The table below lists the lattice parameter a and density of 10 crystals with the fluorite structure, all calculated with r2SCAN+rVV10 in VASP 6.6.1.

| crystal | a (Å) | density (g/cm³) |
|---|---|---|
| SnO2 | 5.07 | 7.70 |
| PbSe2 | 7.03 | 6.97 |
| WS2 | 5.85 | 8.22 |
| NiTe2 | 6.52 | 7.52 |
| HfO2 | 5.03 | 11.01 |
| CdF2 | 5.38 | 6.42 |
| MoS2 | 5.85 | 5.30 |
| EuO2 | 5.41 | 7.71 |
| PbF2 | 5.89 | 7.96 |
| PtSe2 | 6.24 | 9.63 |

The lattice parameter a does not follow the density in any obvious way here.